With PBEsol in Quantum ESPRESSO 7.5, we calculate the elastic constant C11, density of states near the Fermi level and basal-plane product of resistivity and mean free path of 10 crystals of space group I4/mmm and list them below.

```
crystal  C11 (GPa)  DOS within 0.2 eV of the Fermi level (states/eV per atom)  basal-plane product of resistivity and mean free path (×10⁻¹⁶ Ω m²)
W2Mo           531                                                        0.5                                                                7.374
NbPd3          309                                                        0.5                                                               11.708
LaNi2P2        271                                                        0.4                                                               16.729
TaAs2          268                                                        0.4                                                                7.487
Ni2Si          233                                                        0.4                                                               12.728
Hf2Cu          220                                                        0.5                                                               15.124
Al3W2          190                                                        0.5                                                               11.288
Al3Cu          172                                                        0.3                                                                5.929
BaAl4           93                                                        0.3                                                               19.399
SrAl4           79                                                        0.3                                                               16.076
```

On the whole, the crystals with the higher elastic constant C11 also have the higher density of states near the Fermi level. The tendency fails for LaNi2P2 against Al3W2: the elastic constant C11 of LaNi2P2 is higher (271 GPa versus 190 GPa), and still its density of states near the Fermi level is lower (0.4 states/eV per atom versus 0.5 states/eV per atom). The 4 crystals that contain aluminium have a mean elastic constant C11 of 134 GPa, while the others average 305 GPa. The elastic constant C11 ranges from 79 GPa for SrAl4 to 531 GPa for W2Mo.